Given below: density and mean nearest-neighbour distance of 16 crystals that contain tungsten. All values were calculated with MS-B86bl, using VASP 6.6.1.

```
crystal  structure  density (g/cm³)  mean nearest-neighbour distance (Å)
Ta4W5        P-3m1            18.38                                 2.74
TaW          Fd-3m            18.27                                 2.78
W5Mo4        P-3m1            15.33                                 2.72
WMo          Fd-3m            14.79                                 2.73
TaW2Mo3     P4/mmm            14.52                                 2.74
Nb4W5        P-3m1            14.39                                 2.74
HfTaWC3       Imm2            14.36                                 2.22
VW           Fd-3m            13.39                                 2.66
Ti4W5        P-3m1            12.87                                 2.63
Al4W5        P-3m1            12.36                                 2.61
TiW          Fd-3m            12.03                                 2.75
WAs2          C2/m            10.99                                 2.54
WP2         Cmc2_1             9.30                                 2.26
NbW2Si6       C222             8.46                                 2.55
WO3      ReO3 type             6.88                                 1.91
WO3         P6/mmm             6.30                                 1.91
```

Crystals with a higher density mostly have a larger mean nearest-neighbour distance as well. This does not hold for W5Mo4 and TiW. The density of W5Mo4, 15.33 g/cm³, exceeds the 12.03 g/cm³ of TiW, but the mean nearest-neighbour distance of W5Mo4 is smaller: 2.72 Å against 2.75 Å.